Calculated band gaps of crystals of four elements

Listed below are 15 crystals of four elements together with their band gaps, as calculated in VASP 6.6.1 at the HSE06 level. Structural relaxation was carried out earlier with PBEsol and not repeated for these calculations. We include the mean atomic mass for comparison, but it is derived from the formula rather than from the calculations.

```
crystal	mean atomic mass (u)	band gap (eV)
ZrHfSO (P3m1)	79	0.00
Cs2LiSbBr6 (P4/mmm)	87	0.34
AlGa2In2Sb5 (R3m)	100	0.39
RbMg2AsSe (I-4m2)	58	1.33
AlGaIn2N4 (Cm)	48	1.65
K2AgAuO4 (P-1)	56	1.66
AlIn3Cu4O8 (P2/m)	47	1.92
ScNbPb2O6 (P4/mmm)	65	2.36
Mg2Cd2TeSe3 (C2)	80	2.39
LaTaPb2O6 (I4/m)	83	2.56
Y2GaInO6 (P-3m1)	46	2.67
BaTi2SnO6 (Amm2)	45	2.72
SrCaTi2O6 (Fm-3m)	32	3.37
ScGa2InO6 (R3)	40	4.52
MgAlGaO4 (Imma)	26	5.73
```

The mean atomic mass and the band gap tend to move in opposite directions: a higher mean atomic mass mostly goes with a smaller band gap. Compare LaTaPb2O6 with AlGaIn2N4. The mean atomic mass is 83 u for LaTaPb2O6 and 48 u for AlGaIn2N4, so LaTaPb2O6 has the higher mean atomic mass, but its band gap is larger: 2.56 eV against 1.65 eV. Compare also Mg2Cd2TeSe3 with RbMg2AsSe. Of the two, Mg2Cd2TeSe3 has the higher mean atomic mass, 80 u as opposed to 58 u, and yet the larger band gap, 2.39 eV as opposed to 1.33 eV. Of the crystals listed, MgAlGaO4 has the largest band gap (5.73 eV) and ZrHfSO the smallest (0.00 eV). Averaged over the 10 crystals that contain oxygen, the band gap is 2.75 eV. For the remaining crystals it is 1.22 eV.